## Results for crystals of space group P-3m1: volume per atom and formation energy

The table lists the volume per atom and formation energy of 13 crystals of space group P-3m1, calculated with PBE in the unnamed plane-wave code.

```
crystal     volume per atom (Å³)  formation energy (eV/atom)
Pb3Bi2                      36.6                      0.0274
Ba4HgSnS6                   29.7                     -1.4441
Eu4HgSnS6                   25.3                     -1.4955
AuPdSn2                     22.0                     -0.3521
Cs4PtRuF12                  20.3                     -2.2653
Tl2SnF6                     18.4                     -2.2489
K2PtF6                      16.1                     -2.1569
TiTaAlC                     14.2                     -0.6687
Sr3Zr2NbO9                  14.1                     -3.0836
CoNiAsP                     13.2                     -0.3462
ScInO3                      12.1                     -2.3939
TiNb5N6                     10.6                     -1.0856
TaMoN2                      10.5                     -0.6738
```

Of all entries, Pb3Bi2 reaches the highest formation energy (0.0274 eV/atom), while Sr3Zr2NbO9 shows the lowest (-3.0836 eV/atom). In this table, the volume per atom and the formation energy show no clear relation. Among the 3 crystals that contain fluorine, the mean formation energy is -2.2237 eV/atom, against -1.1516 eV/atom for all other entries.